# Crystals of three elements: calculated effective hole mass, effective electron mass and band gap

We have now completed PBEsol+D3(BJ) calculations in VASP for 9 crystals of three elements, and the table below gives the resulting effective hole mass, effective electron mass and band gap for each of them. All calculations start from structures that had previously been relaxed with r2SCAN.

| crystal | hole mass (mₑ) | electron mass (mₑ) | band gap (eV) |
|---|---|---|---|
| InAlSb2 (I-42d) | 0.083 | 0.03 | 0.476 |
| Ga7As6P (R3) | 0.088 | 0.04 | 0.592 |
| AlInAs2 (I-42d) | 0.141 | 0.05 | 0.708 |
| GaAlAs2 (Cm) | 0.179 | 0.09 | 0.841 |
| AlInP2 (I-42d) | 0.321 | 0.34 | 1.577 |
| SrCa2As2 (P-3m1) | 0.489 | 0.66 | 1.488 |
| GaIn3S6 (R3) | 0.654 | 0.06 | 0.295 |
| SrIn2Se4 (Cccm) | 0.674 | 0.19 | 1.633 |
| Al3InO6 (R-3) | 1.969 | 0.37 | 3.774 |

The largest effective hole mass in the table belongs to Al3InO6 (1.969 mₑ), and the smallest to InAlSb2 (0.083 mₑ). On the whole, crystals with a larger effective electron mass also tend to have a larger effective hole mass, although the trend is not without exceptions. The comparison between AlInP2 and GaIn3S6 runs the other way. Although the effective electron mass of AlInP2 is larger, at 0.34 mₑ against 0.06 mₑ, its effective hole mass is smaller, at 0.321 mₑ against 0.654 mₑ. SrCa2As2 and SrIn2Se4 form a further exception: SrCa2As2 has the larger effective electron mass of the two (0.66 mₑ against 0.19 mₑ), yet its effective hole mass of 0.489 mₑ is smaller than the 0.674 mₑ of SrIn2Se4. On average, the effective hole mass is 0.224 mₑ among the 4 crystals that contain arsenic, compared with 0.740 mₑ among the rest of the table.